## A table of minimum direct gaps for crystals of four elements

Collected here are 12 crystals of four elements together with their minimum direct gaps, as calculated in VASP with revTPSS. The calculations use crystal structures that had already been relaxed with another method, PBEsol. Only the mean atomic mass is not a calculated result. It is obtained from the formula.

| crystal | structure | mean atomic mass (u) | minimum direct gap (eV) |
|---|---|---|---|
| BaSrCdO3 | Imm2 | 64 | 0.8 |
| Rb2AgSbO4 | P2_1/m | 58 | 1.2 |
| KLaHf2O6 | Amm2 | 63 | 3.9 |
| CsBaI2Cl | Pmmm | 112 | 3.8 |
| Zr2AlTlO6 | Amm2 | 51 | 3.2 |
| SiGeSnN4 | Pm | 39 | 1.8 |
| CsSnI2Cl | Pmmm | 108 | 1.7 |
| CsTiTlF6 | P3m1 | 55 | 4.2 |
| Ba2ZrHfO6 | Fm-3m | 64 | 3.4 |
| Pb5Te2Se2S | R3m | 148 | 0.5 |
| TaNbP2O8 | Pm | 39 | 2.0 |
| Na4BN2Cl | P4/mmm | 21 | 1.3 |

The minimum direct gap ranges from 0.5 eV for Pb5Te2Se2S up to 4.2 eV for CsTiTlF6. Sorting the crystals by mean atomic mass leaves their minimum direct gap without any recognisable pattern. Although the mean atomic mass of BaSrCdO3 (64 u) is close to that of KLaHf2O6 (63 u), their minimum direct gaps differ clearly: 0.8 eV against 3.9 eV.